The mean nearest-neighbour distance and density shown below were computed for 8 crystals of space group Pm-3m using optB88-vdW in VASP. The column for mean atomic mass is derived from the chemical formula rather than from the calculations.

```json
[
  {"crystal": "Sc3TlC", "mean nearest-neighbour distance (Å)": 2.45, "mean atomic mass (u)": 70.25, "density (g/cm³)": 6.259},
  {"crystal": "Sn", "mean nearest-neighbour distance (Å)": 3.08, "mean atomic mass (u)": 118.71, "density (g/cm³)": 6.695},
  {"crystal": "Sr3GaO", "mean nearest-neighbour distance (Å)": 2.77, "mean atomic mass (u)": 69.72, "density (g/cm³)": 4.325},
  {"crystal": "Na3LiCl4", "mean nearest-neighbour distance (Å)": 2.75, "mean atomic mass (u)": 27.21, "density (g/cm³)": 2.178},
  {"crystal": "Y3InC", "mean nearest-neighbour distance (Å)": 2.65, "mean atomic mass (u)": 78.71, "density (g/cm³)": 5.544},
  {"crystal": "Sr3PbO", "mean nearest-neighbour distance (Å)": 2.79, "mean atomic mass (u)": 97.21, "density (g/cm³)": 5.870},
  {"crystal": "Sb", "mean nearest-neighbour distance (Å)": 3.11, "mean atomic mass (u)": 121.76, "density (g/cm³)": 6.649},
  {"crystal": "Ba3PbO", "mean nearest-neighbour distance (Å)": 2.98, "mean atomic mass (u)": 127.04, "density (g/cm³)": 6.316}
]
```

The mean nearest-neighbour distance ranges from 2.45 Å for Sc3TlC to 3.11 Å for Sb. A larger mean nearest-neighbour distance generally goes along with a higher mean atomic mass in this set.

Not every pair follows this pattern. Although Sr3GaO has a larger mean nearest-neighbour distance than Y3InC, 2.77 Å versus 2.65 Å, its mean atomic mass of 69.72 u is lower than that of Y3InC, which is 78.71 u. Na3LiCl4 and Sc3TlC form one more exception. The mean nearest-neighbour distance is larger for Na3LiCl4 (2.75 Å) than for Sc3TlC (2.45 Å), whereas the mean atomic mass of Na3LiCl4 is lower, with 27.21 u against 70.25 u for Sc3TlC. A similar mean nearest-neighbour distance does not guarantee a similar mean atomic mass. For Sr3GaO and Na3LiCl4, the mean nearest-neighbour distances are 2.77 Å and 2.75 Å, while the mean atomic masses are 69.72 u and 27.21 u.